## Density, formation energy and volume per atom across crystals that contain carbon

Each row holds one of 11 crystals that contain carbon, with its density, formation energy and volume per atom as calculated by PET-MAD-S 1.6 in UPET 0.3.1.

| crystal | density (g/cm³) | formation energy (eV/atom) | volume per atom (Å³) |
|---|---|---|---|
| Si4Ge2SnC (Pm) | 4.138 | 0.28 | 19.48 |
| Zn2C (P4_2/mnm) | 6.394 | 0.53 | 12.36 |
| Nb3WC4 (Pm-3m) | 9.559 | -0.45 | 11.09 |
| Ta4Nb3C7 (R-3m) | 11.505 | -0.72 | 11.20 |
| Ca4CI4 (I4/mmm) | 4.253 | -1.21 | 29.49 |
| ZrHf2AsC (R3m) | 9.984 | -0.79 | 17.80 |
| Ge2SnPb5C2 (R3m) | 8.473 | 0.87 | 25.95 |
| Ta6C2N (P312) | 15.232 | -0.82 | 13.61 |
| TaNb4C4N (Amm2) | 8.881 | -0.58 | 11.49 |
| ZrHfC2 (Fd-3m) | 9.501 | -1.09 | 12.84 |
| Ti5CN4 (R-3m) | 5.267 | -1.82 | 9.69 |

The table's highest formation energy belongs to Ge2SnPb5C2 (0.87 eV/atom), its lowest to Ti5CN4 (-1.82 eV/atom). The formation energy and the volume per atom show no clear relation in this table. For the 3 crystals that contain nitrogen, the formation energy averages -1.07 eV/atom, compared with -0.32 eV/atom for the rest.